In this example we look at 15 crystals of the CdI2 type. For each of them the table gives the lattice parameter c and density of states near the Fermi level, all calculated with vdW-DF-cx using SIESTA 5.4.2.

```
crystal,c (Å),DOS within 0.2 eV of the Fermi level (states/eV per atom)
TiS2,5.6164,0.17
PtSe2,5.1052,0.23
HfTe2,6.6747,0.26
GeSe2,5.8522,0.28
TiSe2,5.9905,0.28
PtTe2,5.2728,0.45
NiSe2,4.9363,0.51
PdTe2,5.2027,0.52
NbS2,5.7707,0.56
SnTe2,5.6960,0.57
Co2Ag,6.4181,0.70
VS2,5.7179,0.72
CoN2,3.8652,0.82
CoI2,6.1849,1.06
Co2Rh,6.1626,1.36
```

Reading down the column, we find that the lattice parameter c is largest for HfTe2, at 6.6747 Å, and smallest for CoN2, at 3.8652 Å. Sorting the table by density of states near the Fermi level leaves the values of lattice parameter c in no recognisable order, so the two appear unrelated in this set.